Calculations with MACE-MPA-0, performed in MACE, yield the longitudinal speed of sound and Debye temperature of the 9 crystals that contain arsenic listed below.

| crystal | structure | longitudinal speed of sound (km/s) | elastic Debye temperature (K) |
|---|---|---|---|
| BAs | rock salt | 6.75 | 542 |
| Al3AsP2 | Cm | 7.07 | 442 |
| Al2AsP | R3m | 6.87 | 427 |
| Ga4AsP3 | P-43m | 5.62 | 375 |
| YAs | rock salt | 5.12 | 342 |
| AlGa3In2As3P3 | Cm | 5.01 | 312 |
| InBAsP | I2_12_12_1 | 4.45 | 267 |
| In6As4PN | Pm | 4.11 | 233 |
| AlIn5SbAs5 | Pm | 3.93 | 218 |

The highest Debye temperature in the table belongs to BAs, with 542 K, and the lowest to AlIn5SbAs5, with 218 K. A higher longitudinal speed of sound goes, as a rule, with a higher Debye temperature. A counterexample is provided by Al3AsP2 and BAs. The longitudinal speed of sound is 7.07 km/s for Al3AsP2 and 6.75 km/s for BAs, so that of Al3AsP2 is higher. The Debye temperature is 442 K for Al3AsP2 and 542 K for BAs, so that of Al3AsP2 is lower. Of the crystals listed, 4 contain indium. Their mean Debye temperature is 258 K, while that of the others is 426 K.